Calculations with PBEsol in Quantum ESPRESSO supplied the density of states near the Fermi level, surface energy and work function shown for the 12 films that contain tungsten in this table.

| crystal | crystal structure | film | DOS within 0.2 eV of the Fermi level (states/eV per atom) | surface energy (J/m²) | work function (eV) |
|---|---|---|---|---|---|
| WN(11-20) | WC type | 5.7 Å | 0.336 | 2.03 | 4.54 |
| NbWSi4(001) | I4_1/amd | 16.0 Å | 0.376 | 2.42 | 4.31 |
| TaWN2(11-20) | P3m1 | 9.1 Å | 0.423 | 1.35 | 4.25 |
| WMoSi3Ge(110) | P4mm | 9.1 Å | 0.491 | 2.31 | 4.40 |
| TiWN2(10-10) | P-3m1 | 4.9 Å | 0.505 | 2.23 | 4.33 |
| Ta2W3(010) | Fmmm | 9.1 Å | 0.707 | 3.14 | 4.89 |
| TiW6(110) | C2/m | 13.0 Å | 0.716 | 3.79 | 4.59 |
| WMo(001) | P2_1/m | 10.3 Å | 0.754 | 3.71 | 4.31 |
| Ni4W(110) | I4/m | 12.0 Å | 0.988 | 3.01 | 4.62 |
| MnW(010) | Cmmm | 8.6 Å | 1.000 | 3.17 | 4.89 |
| Nb2WMo3(010) | Cmm2 | 4.5 Å | 1.078 | 2.90 | 4.55 |
| AuW(110) | CsCl type | 4.5 Å | 1.557 | 1.49 | 5.07 |

Of the crystals in the table, AuW(110) has the largest work function, at 5.07 eV, and TaWN2(11-20) has the smallest, at 4.25 eV. On the whole, the work function follows the density of states near the Fermi level. Where the density of states near the Fermi level is higher, the work function is usually larger too. Not every pair follows it, however. For WMo(001) the density of states near the Fermi level is 0.754 states/eV per atom and for WN(11-20) it is 0.336 states/eV per atom, so WMo(001) has the higher density of states near the Fermi level, but its work function of 4.31 eV is smaller than the 4.54 eV found for WN(11-20).